For 13 crystals of space group P-3m1, the table reports the densities of states near the Fermi level. These are calculated values: the unnamed code was used with HSE06 throughout. Structural relaxation was done beforehand with r2SCAN, and the values here were calculated on those structures. The mean atomic mass depends only on the formula and is listed for reference, not as a calculated result.

| crystal | DOS within 0.2 eV of the Fermi level (states/eV per atom) | mean atomic mass (u) |
|---|---|---|
| Zr2RuN3 | 0.29 | 54.3 |
| Ti3C2N | 0.17 | 30.3 |
| HfW2C3 | 0.39 | 97.0 |
| Zr2NbN3 | 0.30 | 52.9 |
| Al3NiCu2 | 0.15 | 44.5 |
| Pt3Si2 | 0.31 | 128.3 |
| Zr2WN3 | 0.39 | 68.1 |
| Ru3Si2 | 0.81 | 71.9 |
| CoAuSn2 | 0.40 | 123.3 |
| Zr3C2N | 0.14 | 52.0 |
| AuRhSn2 | 0.35 | 134.3 |
| Pd3Si2 | 0.41 | 75.1 |
| HfNb2C3 | 0.22 | 66.7 |

Looking at the density of states near the Fermi level and the mean atomic mass side by side, the two tend to rise together. Compare Ru3Si2 with AuRhSn2. Although Ru3Si2 has the higher density of states near the Fermi level (0.81 states/eV per atom, against 0.35 states/eV per atom for AuRhSn2), its mean atomic mass of 71.9 u is lower than the 134.3 u of AuRhSn2. Pd3Si2 and Pt3Si2 also go against the tendency. Of the two, Pd3Si2 has the higher density of states near the Fermi level (0.41 states/eV per atom versus 0.31 states/eV per atom), and still its mean atomic mass is lower, with 75.1 u for Pd3Si2 against 128.3 u for Pt3Si2. Of all crystals in the table, Ru3Si2 has the highest density of states near the Fermi level (0.81 states/eV per atom) and Zr3C2N the lowest (0.14 states/eV per atom). If the table is split into the 3 crystals that contain silicon and the rest, the mean density of states near the Fermi level is 0.51 states/eV per atom for the first group and 0.28 states/eV per atom for the second.